Calculations with r2SCAN+rVV10 in VASP give the outward shift of the neighbours and maximum shift of a host atom of 18 point defects in crystals that contain sulfur, collected in the table.

| crystal | crystal structure | defect | mean outward shift of neighbours (Å) | max. shift of a host atom (Å) |
|---|---|---|---|---|
| CoC2S2N2 | C2/m | N vacancy, cell of 27 atoms | -0.958 | 1.058 |
| ZrSnS4 | P2/m | Zr vacancy, cell of 23 atoms | -0.224 | 0.881 |
| PtSnSe2S2 | Pm | S vacancy (next to 1 Pt and 2 Sn), cell of 23 atoms | 0.101 | 0.669 |
| ZrPtTeS3 | P3m1 | Zr vacancy, cell of 23 atoms | 0.084 | 0.637 |
| MnC2S2N2 | P-1 | S vacancy, cell of 27 atoms | -0.239 | 0.606 |
| WMo3Te5S3 | Cm | Mo vacancy (site 1 of 3), cell of 23 atoms | -0.008 | 0.444 |
| TaWTeS3 | P3m1 | Te-on-W antisite, cell of 24 atoms | 0.223 | 0.286 |
| PtSeS | P3m1 | Pt-on-Se antisite (site 2 of 3), cell of 36 atoms | -0.138 | 0.283 |
| Mo4Te3Se3S2 | P3m1 | S vacancy (site 2 of 2), cell of 35 atoms | 0.083 | 0.189 |
| WTeS | P-6m2 | W-on-Te antisite (site 2 of 2), cell of 36 atoms | -0.171 | 0.172 |
| PbS | P6_3mc | S vacancy, cell of 35 atoms | -0.111 | 0.160 |
| W2Te2SeS | P3m1 | W vacancy (next to 3 S and 3 Se), cell of 23 atoms | 0.053 | 0.144 |
| Nb2WMoS8 | Pmm2 | Nb vacancy (site 2 of 2), cell of 23 atoms | 0.035 | 0.076 |
| Mo2TeS3 | P3m1 | Mo-on-Te antisite, cell of 24 atoms | -0.047 | 0.062 |
| MoSeS | P-6m2 | S vacancy, cell of 23 atoms | -0.018 | 0.060 |
| ZrHf2Se4S2 | P3m1 | Se vacancy (site 4 of 4), cell of 35 atoms | 0.057 | 0.057 |
| Pt3Se4S2 | C2/m | Se-on-S antisite, cell of 27 atoms | 0.013 | 0.041 |
| ZrTiSe2S2 | P-3m1 | Zr vacancy, cell of 23 atoms | -0.020 | 0.020 |

With 0.223 Å, the Te-on-W antisite in TaWTeS3 shows the largest outward shift of the neighbours. The N vacancy in CoC2S2N2 shows the smallest, with -0.958 Å. The data give no clear link between the maximum shift of a host atom and the outward shift of the neighbours.